## Computed band gap, mean nearest-neighbour distance and lattice parameter b across crystals of space group C2/c that contain oxygen

We ran optB88-vdW calculations in CP2K for 6 crystals of space group C2/c that contain oxygen, and the table shows the resulting band gap, mean nearest-neighbour distance and lattice parameter b. Mean atomic masses are taken from the formulas and are not part of the calculated output.

| crystal | band gap (eV) | mean atomic mass (u) | mean nearest-neighbour distance (Å) | b (Å) |
|---|---|---|---|---|
| SnO2 | 0.97 | 50.2 | 1.9886 | 5.6118 |
| Nb2O5 | 2.55 | 38.0 | 1.8757 | 4.9190 |
| GeO2 | 3.27 | 34.9 | 1.7549 | 4.8638 |
| Ta2O5 | 3.21 | 63.1 | 1.8953 | 4.8550 |
| V2O5 | 1.28 | 26.0 | 1.7133 | 4.6817 |
| CO2 | 6.84 | 14.7 | 1.3902 | 3.8970 |

Among the crystals in the table, SnO2 has the largest mean nearest-neighbour distance at 1.9886 Å, and CO2 has the smallest at 1.3902 Å. Looking at mean atomic mass and mean nearest-neighbour distance side by side, most crystals with a higher mean atomic mass also show a larger mean nearest-neighbour distance. The trend does not hold for Ta2O5 and SnO2. Ta2O5 has a higher mean atomic mass than SnO2 (63.1 u and 50.2 u). Its mean nearest-neighbour distance of 1.8953 Å is still smaller than the 1.9886 Å of SnO2. The mean nearest-neighbour distance increases step by step through V2O5 1.7133 Å, Nb2O5 1.8757 Å, Ta2O5 1.8953 Å, a series in which only one element changes, down a single group.